The table lists the gap between filled and empty levels and substitution energy of 11 arsenic-doped crystals, calculated with HSE06 in VASP 6.6.1.

| crystal | crystal structure | defect | gap between filled and empty levels (eV) | substitution energy (eV) |
|---|---|---|---|---|
| ZnS | P6_3mc | As-doped, cell of 32 atoms | 0.0 | 4.487 |
| MgHgTe2 | I-42d | As-doped, cell of 40 atoms | 0.0 | 1.853 |
| MgTe | R3m | As-doped, cell of 42 atoms | 0.9 | 2.287 |
| Sr5TeSe4 | I4/m | As-doped, cell of 40 atoms | 1.0 | 3.060 |
| CaP | P-62m | As-doped, cell of 72 atoms | 1.0 | -0.019 |
| AlAgO2 | P6_3/mmc | As-doped, cell of 32 atoms | 1.1 | 7.345 |
| Al4C3 | R-3m | As-doped, cell of 63 atoms | 1.3 | 4.310 |
| ZrSiO4 | I4_1/a | As-doped, cell of 24 atoms | 1.6 | 9.357 |
| Ba3ZnN2O | P4/mmm | As-doped, cell of 28 atoms | 1.7 | -0.525 |
| ZnAlNO | Pca2_1 | As-doped, cell of 32 atoms | 2.6 | 3.716 |
| MgGeN2 | Pna2_1 | As-doped, cell of 32 atoms | 3.1 | 2.787 |

No clear link between substitution energy and gap between filled and empty levels appears in these values.